Table of mean nearest-neighbour distance, band gap and formation energy for crystals that contain lead

The following mean nearest-neighbour distance, band gap and formation energy of 10 crystals that contain lead come from calculations I ran in VASP with LAK.

| crystal | structure | mean nearest-neighbour distance (Å) | band gap (eV) | formation energy (eV/atom) |
|---|---|---|---|---|
| BaSrZrPbO6 | F-43m | 2.2796 | 2.70 | -2.80 |
| ZrTiPb2O6 | Imm2 | 2.0465 | 2.95 | -2.76 |
| ScNbPb2O6 | Amm2 | 2.0575 | 3.16 | -2.61 |
| ZrTiSnPb3O9 | Cm | 2.0857 | 3.23 | -2.40 |
| HfPbSO2 | P4/mmm | 2.3430 | 2.10 | -2.33 |
| CaPbPBr | Pmm2 | 2.7634 | 0.19 | -1.02 |
| SrMg2Pb | P4/mmm | 3.3531 | 0.00 | -0.05 |
| SiGe2Pb | P-4m2 | 2.5553 | 0.00 | 0.23 |
| Si3Sn2Pb3 | P3m1 | 2.7177 | 0.00 | 0.42 |
| SiPbC2 | R3m | 1.9829 | 0.88 | 0.88 |

As a rule, a larger band gap goes with a lower formation energy here, with some exceptions. ZrTiSnPb3O9 and BaSrZrPbO6 go against this: ZrTiSnPb3O9 has the larger band gap of the two (3.23 eV against 2.70 eV), yet its formation energy is higher (-2.40 eV/atom against -2.80 eV/atom). I find a mean formation energy of -2.58 eV/atom for the 5 crystals that contain oxygen and of 0.09 eV/atom for the remainder.